### Maximum shift of a host atom, outward shift of the neighbours and gap between filled and empty levels in point defects in crystals that contain cadmium

Using r2SCAN as implemented in the unnamed code, the maximum shift of a host atom, outward shift of the neighbours and gap between filled and empty levels were computed for 8 point defects in crystals that contain cadmium. The table summarizes these values.

```
crystal     crystal structure                                                                        defect  max. shift of a host atom (Å)  mean outward shift of neighbours (Å)  gap between filled and empty levels (eV)
Mg4ZnCdO6                  Pm                           O vacancy (next to 5 Mg and 1 Zn), cell of 23 atoms                          0.544                                -0.017                                       2.0
ZnCdTe2                    Cm                                    Te vacancy (site 4 of 4), cell of 31 atoms                          0.963                                -0.111                                       1.7
Zn2CdTe3                 P3m1                             Cd-on-Zn antisite (site 1 of 2), cell of 24 atoms                          0.183                                 0.130                                       1.4
Zn2CdHgS4                  Cm  Hg-on-Cd antisite, +1% biaxial strain in the (10-10) plane, cell of 32 atoms                          0.047                                 0.017                                       1.1
Cd3Hg3Te5S                 Cm                             Te-on-Hg antisite (site 1 of 3), cell of 36 atoms                          0.591                                 0.152                                       0.4
CdCu2GeSe4              I-42m                                           Ge-on-Cd antisite, cell of 32 atoms                          0.047                                 0.046                                       0.0
Al4CdP4Se                 R3m                              Al-on-P antisite (site 1 of 4), cell of 40 atoms                          0.225                                 0.166                                       0.0
CdSnAs2                 P-4m2                                           Cd-on-As antisite, cell of 32 atoms                          0.334                                 0.198                                       0.0
```

The mean gap between filled and empty levels is 1.6 eV among the 4 crystals that contain zinc and 0.1 eV among those that do not. A larger gap between filled and empty levels usually goes together with a smaller outward shift of the neighbours in this table. Not every pair follows this rule. With 0.4 eV against 0.0 eV, the Te-on-Hg antisite in Cd3Hg3Te5S has a larger gap between filled and empty levels than the Ge-on-Cd antisite in CdCu2GeSe4, but its outward shift of the neighbours is larger: 0.152 Å compared with 0.046 Å.